Below are 8 point defects in crystals that contain germanium with their change in volume per atom and maximum gap near the Fermi level, calculated with r2SCAN using VASP 6.6.1.

\begin{tabular}{lrrrr}
\hline
crystal & crystal structure & defect & change in volume (\%) & max. gap near the Fermi level (eV) \\
\hline
Si5GeN8 & Pm & C-doped, cell of 28 atoms & 1.336 & 2.90 \\
Ge3N4 & Fd-3m & Au-doped, cell of 28 atoms & 2.462 & 1.36 \\
GeSn3O8 & Immm & Cl-doped, cell of 24 atoms & 7.840 & 1.06 \\
GeO2 & rutile & 6.25\% P & 7.786 & 0.84 \\
SiGe & I-4m2 & 6.67\% As & -0.082 & 0.71 \\
SiGe2Sn3N8 & Pm & 6.25\% S & 4.450 & 0.44 \\
Ca3GeO & Pm-3m & P-doped, cell of 40 atoms & 5.242 & 0.29 \\
Si7Ge & Pm & 7.14\% P & -1.053 & 0.24 \\
\hline
\end{tabular}

Sorting by change in volume per atom leaves the maximum gap near the Fermi level scattered without a visible pattern. The change in volume per atom is largest for Cl-doped GeSn3O8 (7.840 %) and smallest for Si7Ge with 7.14% P (-1.053 %).